### Density of states near the Fermi level, band gap and surface energy in films with (100) faces, calculated values

Values of density of states near the Fermi level, band gap and surface energy for 10 films with (100) faces. They were calculated in VASP with r2SCAN.

```
crystal          crystal structure    film  DOS within 0.2 eV of the Fermi level (states/eV per atom)  band gap (eV)  surface energy (J/m²)
KNi2Se2(100)                I4/mmm   5.8 Å                                                      1.070           0.00                    0.5
Ti2In5(100)                 P4/mbm   9.9 Å                                                      0.838           0.00                    1.2
Zr2Sb(100)                  I4/mmm  10.2 Å                                                      0.953           0.00                    1.6
ZrIr2MoSi2(100)             Pmn2_1   7.6 Å                                                      0.679           0.00                    2.7
CoNi2Si6(100)                 Immm   7.6 Å                                                      0.260           0.00                    1.6
LaCuAuGe2(100)               I-4m2   8.5 Å                                                      0.416           0.00                    1.2
VNi2(100)                     Immm   7.5 Å                                                      0.972           0.00                    2.8
Si3GeC2(100)                 I-4m2   4.9 Å                                                      0.278           0.00                    1.6
SiC(100)                      Pmma   4.5 Å                                                      0.440           0.00                    1.9
SrPd2Ge2(100)               I4/mmm   6.5 Å                                                      0.497           0.00                    1.0
```

VNi2(100) has the highest surface energy in the table, 2.8 J/m². KNi2Se2(100) has the lowest surface energy, 0.5 J/m². In this table, surface energy and density of states near the Fermi level show no clear relation.